This section reports the density of states near the Fermi level, volume per atom, Fermi velocity and density of 13 crystals of space group R-3m. The values were computed at the PBEsol level using Quantum ESPRESSO.

```
crystal  DOS within 0.2 eV of the Fermi level (states/eV per atom)  volume per atom (Å³)  mean Fermi velocity (×10⁵ m/s)  density (g/cm³)
VGaO2                                                        0.626                 10.75                            3.14              5.9
NiRh                                                         1.667                 12.23                            3.24             11.0
PdRh                                                         1.706                 14.06                            3.34             12.4
FePd3                                                        0.947                 13.98                            3.74             11.1
Sr2N                                                         0.322                 28.57                            4.64              3.7
InAgSe2                                                      0.339                 21.64                            4.75              7.3
ZrMoN2                                                       0.530                 10.74                            4.87              8.3
NbCrN2                                                       0.511                  9.43                            4.88              7.6
Cd2TeS                                                       0.253                 23.08                            5.53              6.9
RhPb                                                         0.511                 19.05                            6.42             13.5
TaAlC2                                                       0.159                 10.32                            7.55              9.3
ZnGeTe2                                                      0.314                 23.95                            7.93              6.8
AlAu                                                         0.347                 16.53                           10.42             11.2
```

The Fermi velocity ranges from 3.14 ×10⁵ m/s for VGaO2 to 10.42 ×10⁵ m/s for AlAu. Crystals with a higher density of states near the Fermi level tend to have a lower Fermi velocity. The tendency does not hold for AlAu and Cd2TeS: AlAu has the higher density of states near the Fermi level, 0.347 states/eV per atom against 0.253 states/eV per atom, but a higher Fermi velocity, 10.42 ×10⁵ m/s against 5.53 ×10⁵ m/s.